**Calculated density and lattice parameter c for crystals of the NiAs type that contain tellurium**

Collected here are 7 crystals of the NiAs type that contain tellurium together with their density and lattice parameter c, as calculated in Quantum ESPRESSO with PBE.

```
crystal  density (g/cm³)  c (Å)
MgTe               4.729  6.872
ScTe               5.565  6.966
GaTe               6.262  7.189
TiTe               6.784  7.258
GeTe               5.985  7.296
AsTe               6.386  7.546
ZrTe               7.505  7.927
```

On the whole, the lattice parameter c is larger where the density is higher, although the rule is not strict. One exception is GaTe, which has a higher density than GeTe (6.262 g/cm³ against 5.985 g/cm³) but a smaller lattice parameter c (7.189 Å against 7.296 Å).

PBE usually gives volumes slightly larger than measured, and so densities slightly too low.